## Films with (010) faces: mean nearest-neighbour distance, minimum direct gap and surface energy

Below are mean nearest-neighbour distance, minimum direct gap and surface energy of 11 films with (010) faces. All values were calculated in VASP with r2SCAN.

| crystal | crystal structure | film | mean nearest-neighbour distance (Å) | minimum direct gap (eV) | surface energy (J/m²) |
|---|---|---|---|---|---|
| Al5GaSb6(010) | Cm | 19.8 Å | 2.66 | 1.3 | 0.67 |
| Al2InSb3(010) | Imm2 | 20.2 Å | 2.69 | 1.4 | 0.64 |
| Cd5HgS6(010) | Cm | 18.9 Å | 2.52 | 1.5 | 0.45 |
| ZnCd2Te2Se(010) | Imm2 | 6.6 Å | 2.64 | 1.5 | 0.33 |
| YScInN3(010) | Imm2 | 7.1 Å | 2.29 | 1.8 | 1.10 |
| BeCd4Te3Se2(010) | Cm | 8.7 Å | 2.53 | 2.0 | 0.28 |
| Nb2O5(010) | Pmmn | 19.5 Å | 1.86 | 2.2 | 0.79 |
| Al2PN(010) | Cm | 15.6 Å | 1.99 | 3.0 | 1.05 |
| TiO2(010) | Pbcn | 8.4 Å | 1.84 | 3.0 | 1.13 |
| Ta2O5(010) | Pmmn | 6.5 Å | 1.93 | 3.4 | 0.83 |
| PbF2(010) | Pnma | 3.9 Å | 2.29 | 5.3 | 0.25 |

Crystals with a larger minimum direct gap mostly have a smaller mean nearest-neighbour distance. PbF2(010) is an exception: its minimum direct gap is larger than that of Nb2O5(010) (5.3 eV against 2.2 eV), yet its mean nearest-neighbour distance is larger (2.29 Å against 1.86 Å).